**Results for crystals of space group Fm-3m that contain chlorine: refractive index, minimum optical phonon frequency and static permittivity**

Listed below are 10 crystals of space group Fm-3m that contain chlorine with their refractive index, minimum optical phonon frequency and static permittivity. All values were calculated with PBEsol in VASP 6.6.1.

```
crystal     long-wavelength refractive index  min. optical phonon at Γ (cm⁻¹)  static relative permittivity
Cs2NaAlCl6                               1.7                               52                             7
Cs2TiCl6                                 1.8                               49                             7
Cs2ZrCl6                                 1.8                               45                             7
Cs2TeCl6                                 1.8                               44                             7
Cs2LiYCl6                                1.8                               42                            10
Cs2NaInCl6                               1.7                               21                             9
Cs2LiLaCl6                               1.7                               18                            11
Cs2NaLuCl6                               1.7                               12                             9
Cs2YAgCl6                                1.8                               10                            11
K2TiCl6                                  1.9                              -26                            11
```

The minimum optical phonon frequency and the static permittivity broadly run in opposite directions: the crystals with a higher minimum optical phonon frequency mostly have a lower static permittivity. An exception is seen with Cs2LiYCl6 and Cs2NaLuCl6: Cs2LiYCl6 has the higher minimum optical phonon frequency (42 cm⁻¹ against 12 cm⁻¹), yet its static permittivity (10) is higher than that of Cs2NaLuCl6 (9). The minimum optical phonon frequency ranges from -26 cm⁻¹ for K2TiCl6 to 52 cm⁻¹ for Cs2NaAlCl6. In the phonon table, imaginary frequencies have been written as negative values. When one of these is found, the structure cannot be regarded as stable in its present form. Some of the crystals here exist only on paper, and calculations of this kind cannot show whether all of them can be made.